Crystals that contain manganese and their calculated maximum atomic spin moment, density of states near the Fermi level and degree of spin polarisation near the Fermi level

For 16 crystals that contain manganese, the maximum atomic spin moment, density of states near the Fermi level and degree of spin polarisation near the Fermi level were computed at the r2SCAN level with VASP 6.6.1. The results are collected in the table. All crystal structures had first been relaxed with PBEsol before the values were calculated. The mean atomic mass is not a result of the calculations but follows directly from the formula.

```
crystal,structure,max. spin moment of an atom (μB),DOS within 0.2 eV of the Fermi level (states/eV per atom),degree of spin polarisation (%),mean atomic mass (u)
LiMnAgS2,I-4m2,4.207,0.087,10.3,46.77
MnCoTeSe,P3m1,4.081,0.431,35.0,80.11
TaMnSi2Pb2,C2/m,3.974,0.484,19.1,117.74
Mn2GaNi4Pb,R-3m,3.769,0.481,19.9,77.70
MnFePb4,I422,3.745,0.505,23.1,156.60
MnNi6Pt,Pmm2,3.701,1.076,71.6,75.27
Mn2BiAs,P-6m2,3.568,0.493,16.6,98.44
MnFeNi6,Fm-3m,3.556,0.470,42.6,57.87
MnFe2Ni5,Pmmm,3.541,0.615,50.8,57.51
Na2Mn2SbAs,P4mm,3.521,0.581,19.3,58.76
Mn2Ir7,P-31m,3.402,0.780,23.1,161.71
Mn3Cd2Fe3,P-6m2,3.246,0.678,42.0,69.65
MnInFeCo,F-43m,3.210,1.025,61.4,71.13
Mn2CoGe,F-43m,2.968,1.178,56.9,60.36
MnW2B2,P4/mbm,2.469,0.332,19.4,88.85
CaZrMn4Si4,C2/m,2.451,0.495,22.5,46.34
```

The highest degree of spin polarisation near the Fermi level in the table is found for MnNi6Pt (71.6 %), the lowest for LiMnAgS2 (10.3 %). Crystals with a higher density of states near the Fermi level tend to have a higher degree of spin polarisation near the Fermi level as well. This tendency is not followed by Na2Mn2SbAs and MnCoTeSe. Although Na2Mn2SbAs has the higher density of states near the Fermi level (0.581 states/eV per atom against 0.431 states/eV per atom), its degree of spin polarisation near the Fermi level is lower (19.3 % against 35.0 %). A further exception is given by CaZrMn4Si4 and MnFeNi6. The density of states near the Fermi level of CaZrMn4Si4 (0.495 states/eV per atom) is higher than that of MnFeNi6 (0.470 states/eV per atom), yet the degree of spin polarisation near the Fermi level of CaZrMn4Si4 (22.5 %) is lower than that of MnFeNi6 (42.6 %).